# Results for crystals that contain oxygen, band gap and mean nearest-neighbour distance

Below are band gap and mean nearest-neighbour distance for 10 crystals that contain oxygen. Every value comes from PBE calculations done in Quantum ESPRESSO 7.5.

| crystal | band gap (eV) | mean nearest-neighbour distance (Å) |
|---|---|---|
| SiGeO4 (P-3m1) | 3.646 | 1.6615 |
| YVSi2O8 (I-4m2) | 0.815 | 1.7255 |
| K3LiCr2O8 (P-3m1) | 2.877 | 1.9314 |
| Sc2TaNbO8 (I-4) | 3.399 | 1.9441 |
| TiSnO4 (I-4m2) | 2.337 | 2.0028 |
| NaSb3O9 (P6/mmm) | 0.000 | 2.0329 |
| Sc2RuBiO6 (R3) | 0.000 | 2.0816 |
| La2ScTiO6 (P4/mmm) | 0.000 | 2.1565 |
| Ba2NbInO6 (P4/mmm) | 0.264 | 2.1999 |
| NbPb2BiO6 (P4/mmm) | 0.000 | 2.2511 |

There is a general tendency for a larger band gap to come with a smaller mean nearest-neighbour distance. Not every pair follows the tendency. The band gap of Ba2NbInO6 is larger than that of NaSb3O9 (0.264 eV versus 0.000 eV), while its mean nearest-neighbour distance of 2.1999 Å is larger than the 2.0329 Å of NaSb3O9.